# Values of formation energy, mean nearest-neighbour distance and density in crystals that contain zinc

Calculations with MACE-MPA-0 in MACE 0.3.16 supplied the formation energy, mean nearest-neighbour distance and density of the 10 crystals that contain zinc shown in the table. The mean atomic mass is given by the composition alone and requires no calculation of the crystal.

| crystal | structure | formation energy (eV/atom) | mean nearest-neighbour distance (Å) | density (g/cm³) | mean atomic mass (u) |
|---|---|---|---|---|---|
| ZnHg2Se3 | P3m1 | -0.354 | 2.605 | 6.85 | 117.25 |
| ScZnInC2 | P-4m2 | 0.464 | 2.271 | 5.38 | 49.84 |
| MgZnO2 | P4mm | -2.135 | 2.133 | 5.08 | 30.42 |
| Zn2AlGa2InO8 | Pm | -1.991 | 1.961 | 5.63 | 38.57 |
| CaZn3O4 | Cm | -1.877 | 2.027 | 4.55 | 37.53 |
| MgZnCd2O4 | Cmc2_1 | -1.647 | 2.052 | 5.42 | 47.31 |
| Zn4SO3 | P3m1 | -1.286 | 2.042 | 5.01 | 42.70 |
| ZnGeO2 | P3m1 | -1.216 | 2.026 | 4.74 | 42.50 |
| Mg2ZnPd | Heusler | -0.427 | 2.790 | 5.47 | 55.10 |
| Mg3Zn2CdO6 | P1 | -2.088 | 2.003 | 4.42 | 34.34 |

- The mean nearest-neighbour distance is largest for Mg2ZnPd, with 2.790 Å, and smallest for Zn2AlGa2InO8, with 1.961 Å.
- Crystals with a larger mean nearest-neighbour distance generally have a higher mean atomic mass as well.
- One departure from the trend concerns MgZnO2 and ZnGeO2. The mean nearest-neighbour distance is 2.133 Å for MgZnO2 and 2.026 Å for ZnGeO2, while the mean atomic mass is 30.42 u and 42.50 u respectively, so the mean atomic mass of MgZnO2 is lower.